**Results for crystals of four elements (density and mean nearest-neighbour distance)**

I calculated the density and mean nearest-neighbour distance of 19 crystals of four elements with PBE, using GPAW 26.7.0, and the values are collected in the table below.

```
crystal,structure,density (g/cm³),mean nearest-neighbour distance (Å)
Cs2RbSn3I9,P-3m1,4.147,3.3924
Ba2TaSnO6,P4/mmm,7.427,2.2312
LaLuAl2O6,Imm2,7.125,1.9974
SiGeSn2O8,Immm,6.054,1.8851
LaAl2BiO6,R32,7.396,2.0308
CaMgAsBr,Pmm2,2.715,2.7065
CsSnPbI5,Fmmm,5.100,3.2215
Cs2CaSnBr6,P4/mmm,3.764,3.1444
TiAl2PbO6,R32,6.296,1.9281
LuZnAlPd,F-43m,8.818,2.8379
Li3CuB4C4,P2/m,3.016,1.8024
AlGa2InSb4,P-4m2,5.066,2.7180
ZrHfTi2N4,I-4m2,8.049,2.1866
YNbBe2Ge2,P-3m1,6.091,2.4125
ZnCd3Hg2Te6,P3m1,6.192,2.8162
MgCuBiBr,P4/mmm,6.291,2.7148
KTiAsCl2,P-6m2,2.744,2.6018
CaAl2GaAs,P3m1,3.534,2.6554
InCd2Ag4Pd,R-3m,9.691,2.8470
```

As far as I can tell, knowing the mean nearest-neighbour distance of a crystal in this set tells you little about its density.